Below are 14 single layers with their band gap and mean nearest-neighbour distance. All values were calculated with LDA using GPAW.

| crystal | band gap (eV) | mean nearest-neighbour distance (Å) |
|---|---|---|
| GeSb2Te2Se2 | 0.216 | 2.815 |
| MnSnP2S6 | 0.669 | 2.168 |
| Nb4Te3Se4S | 0.000 | 2.566 |
| ZrHfSeS3 | 0.557 | 2.532 |
| Bi2TeSeS | 0.880 | 2.900 |
| BiAsTeSe2 | 0.728 | 2.795 |
| TiSnS4 | 0.000 | 2.439 |
| Al4TeSeS2 | 1.296 | 2.361 |
| W2Mo2SeS7 | 1.773 | 2.387 |
| GeTe | 0.000 | 2.720 |
| TlGeTe | 0.000 | 2.654 |
| Cu2MoS4 | 1.232 | 2.228 |
| GeSnBi4Se8 | 0.000 | 2.792 |
| FeSe | 0.000 | 2.258 |

No clear link between band gap and mean nearest-neighbour distance appears here.